This table lists the electron affinity, band gap and ionisation energy of 9 films that contain silicon, calculated with PBEsol in GPAW 26.7.0. Before these calculations, all structures had been relaxed with r2SCAN.

```
crystal        crystal structure              film  electron affinity (eV)  band gap (eV)  ionisation energy (eV)
SiC(10-10)              wurtzite   5.3 Å, H-capped                     1.5          3.477                    4.94
HfSiC2(11-20)                R3m             8.2 Å                     3.1          0.706                    3.84
Si5Sn(11-20)                P3m1   6.0 Å, H-capped                     3.3          1.465                    4.72
SiGe(100)                   Ama2   9.8 Å, H-capped                     3.6          0.897                    4.46
Si3Sn(010)                  Fmm2  19.3 Å, H-capped                     3.9          0.335                    4.28
SiO2(0001)                P3_221             9.1 Å                     4.2          3.952                    8.14
SiGeO4(001)                 P2/c             7.0 Å                     4.2          2.800                    7.00
Si2GeN4(010)              P2_1/m             7.4 Å                     4.7          0.967                    5.65
TiSiO4(010)                 Cmmm             6.3 Å                     6.4          1.298                    7.69
```

The highest ionisation energy in the table belongs to SiO2(0001), at 8.14 eV, and the lowest ionisation energy belongs to HfSiC2(11-20), at 3.84 eV. In most cases, the crystals with a larger band gap also show a higher ionisation energy. SiC(10-10) and TiSiO4(010) go against the trend. With 3.477 eV against 1.298 eV, SiC(10-10) has the larger band gap, yet its ionisation energy of 4.94 eV is lower than the 7.69 eV of TiSiO4(010). On average, the ionisation energy is 7.61 eV for the 3 crystals that contain oxygen and 4.65 eV for the rest.